### Calculated change in volume per atom and substitution energy of zirconium-doped crystals that contain carbon

Below are the change in volume per atom and substitution energy of 11 zirconium-doped crystals that contain carbon. They were calculated with PBE. The program was VASP.

\begin{tabular}{lrrrr}
\hline
crystal & crystal structure & defect & change in volume (\%) & substitution energy (eV) \\
\hline
Ti2CN & P4/mmm & Zr-doped, cell of 32 atoms & 1.98 & 0.6 \\
TiNbCN & R3m & Zr-doped, cell of 28 atoms & 1.94 & 0.2 \\
TiTa3C4 & Pm-3m & Zr-doped, cell of 32 atoms & 1.35 & 0.2 \\
TaNbC2 & P4/mmm & Zr-doped, cell of 32 atoms & 0.90 & -0.5 \\
Ti3CN2 & P-3m1 & Zr-doped, cell of 24 atoms & 2.48 & 0.3 \\
LaB4C2 & Amm2 & Zr-doped, cell of 28 atoms & -1.05 & 2.1 \\
TaNbCN & R3m & Zr-doped, cell of 28 atoms & 0.75 & -1.2 \\
Hf2TaWC3 & R3m & Zr-doped, cell of 28 atoms & 1.15 & -0.3 \\
Hf2TiCN2 & P-3m1 & Zr-doped, cell of 24 atoms & 1.99 & -0.2 \\
HfC & rock salt & Zr-doped, cell of 32 atoms & 0.26 & 0.2 \\
TiSiC2 & P3m1 & Zr-doped, cell of 32 atoms & 1.64 & 0.5 \\
\hline
\end{tabular}

No clear link between the substitution energy and the change in volume per atom appears in this table. Of the crystals in the table, 4 contain tantalum. For these, the substitution energy averages -0.4 eV. For the rest, it averages 0.5 eV. Every defect is neutral. The pure elements serve as the source and sink of the exchanged atoms.